The table lists band gaps for 11 crystals that contain tin, calculated with GLLB-SC in GPAW. The geometries come from an earlier relaxation with PBE+D3(BJ). Unlike the other columns, mean atomic mass is taken from the formula rather than calculated.

| crystal | structure | mean atomic mass (u) | band gap (eV) |
|---|---|---|---|
| SnPbAsP | R3m | 108.0 | 1.1 |
| PtSn2Se4S2 | Cm | 90.3 | 0.5 |
| Sn3Se4S2 | R3 | 81.8 | 1.3 |
| SnSeS | Pm | 76.6 | 1.5 |
| Sn4Se3S5 | Pm | 72.7 | 1.5 |
| SnO | Cmc2_1 | 67.4 | 2.4 |
| Sn3SeS5 | P3m1 | 66.2 | 1.6 |
| TiSnSe2S2 | P3m1 | 64.8 | 0.5 |
| SnNCl | P3m1 | 56.1 | 2.2 |
| SnCl4 | P2/c | 52.1 | 4.4 |
| CaSnF4 | P4/nmm | 39.1 | 5.6 |

The 6 crystals that contain sulfur have a mean band gap of 1.1 eV. The others average 3.1 eV. A higher mean atomic mass tends to go with a smaller band gap. SnSeS and TiSnSe2S2 break the pattern. The mean atomic mass of SnSeS is higher (76.6 u against 64.8 u), but its band gap is larger (1.5 eV against 0.5 eV).